Computed band gap, surface energy, ionisation energy and electron affinity for films that contain selenium

In the following table, 13 films that contain selenium are compared by their band gap, surface energy, ionisation energy and electron affinity, as calculated with PBE in GPAW.

| crystal | crystal structure | film | band gap (eV) | surface energy (J/m²) | ionisation energy (eV) | electron affinity (eV) |
|---|---|---|---|---|---|---|
| MgSe(110) | zinc blende | 8.4 Å | 2.757 | 0.4 | 6.2 | 3.5 |
| SiSe2(110) | I-42d | 6.0 Å | 1.824 | 0.4 | 6.1 | 4.3 |
| GeSe2(110) | I-42d | 12.8 Å | 1.448 | 0.4 | 6.1 | 4.7 |
| Cd2SeS(11-20) | P3m1 | 4.3 Å | 2.215 | 0.2 | 6.0 | 3.8 |
| Mg3Zn3Se5S(010) | Cm | 12.3 Å | 2.120 | 0.4 | 6.0 | 3.9 |
| Cd3Se2S(100) | Imm2 | 4.3 Å | 2.155 | 0.3 | 5.8 | 3.7 |
| Mg3Te2Se(10-10) | P6_3mc | 11.7 Å | 2.156 | 0.3 | 5.7 | 3.5 |
| InAgSe2(110) | I-42d | 10.9 Å | 0.914 | 0.3 | 5.6 | 4.7 |
| Na3PSe4(100) | P-42_1c | 11.1 Å | 1.493 | 0.2 | 5.4 | 3.9 |
| CdSe2(001) | Pa-3 | 10.1 Å | 0.614 | 0.2 | 5.0 | 4.3 |
| Ge2Sn2Te3Se(010) | Cm | 4.3 Å | 0.728 | 0.2 | 4.6 | 3.9 |
| Cs2Se3(100) | Cmc2_1 | 4.1 Å | 1.424 | 0.2 | 4.5 | 3.0 |
| Cs2Rb2Se3S3(010) | Cm | 11.9 Å | 1.086 | 0.2 | 4.4 | 3.4 |

A larger band gap tends to go with a higher ionisation energy, although the relation is not strict. Against this tendency, the ionisation energy of Mg3Te2Se(10-10) is lower than that of GeSe2(110), 5.7 eV as opposed to 6.1 eV, even though Mg3Te2Se(10-10) has the larger band gap of the two (2.156 eV as opposed to 1.448 eV). A further exception is Cs2Rb2Se3S3(010), whose band gap of 1.086 eV is larger than the 0.614 eV of CdSe2(001), yet whose ionisation energy of 4.4 eV is lower than that of CdSe2(001) (5.0 eV). The 3 crystals that contain magnesium have a mean band gap of 2.344 eV, compared with 1.390 eV for the rest. Among these crystals, MgSe(110) shows the largest band gap (2.757 eV), while CdSe2(001) shows the smallest (0.614 eV).